Crystals of space group Pm-3m: elastic constant C11, density and Young's modulus

The table below gives the elastic constant C11, density and Young's modulus of 9 crystals of space group Pm-3m, calculated with PBE in VASP.

```
crystal,C11 (GPa),density (g/cm³),Young's modulus (GPa)
Na3SI,43.26,2.51,28
Sc3GaSi,168.77,3.15,96
La4Se3S,178.36,6.18,90
Mn4P,183.13,5.18,86
Sc3AlC,220.54,3.14,196
ScSn3N4,226.07,6.84,155
ScGa3N4,309.34,6.22,319
YTi3N4,482.20,5.49,387
ZrHf3N4,571.53,12.03,390
```

The highest density in the table belongs to ZrHf3N4, at 12.03 g/cm³, and the lowest to Na3SI, at 2.51 g/cm³. In most cases, a crystal whose elastic constant C11 is higher also has a higher density. Compare Sc3AlC with La4Se3S: the elastic constant C11 is 220.54 GPa for Sc3AlC and 178.36 GPa for La4Se3S, so Sc3AlC has the higher elastic constant C11. Its density, however, is lower, 3.14 g/cm³ against 6.18 g/cm³. The mean density is 7.64 g/cm³ among the 4 crystals that contain nitrogen and 4.03 g/cm³ among those that do not.

Compared with measurement, PBE usually gives slightly larger volumes and therefore slightly lower densities.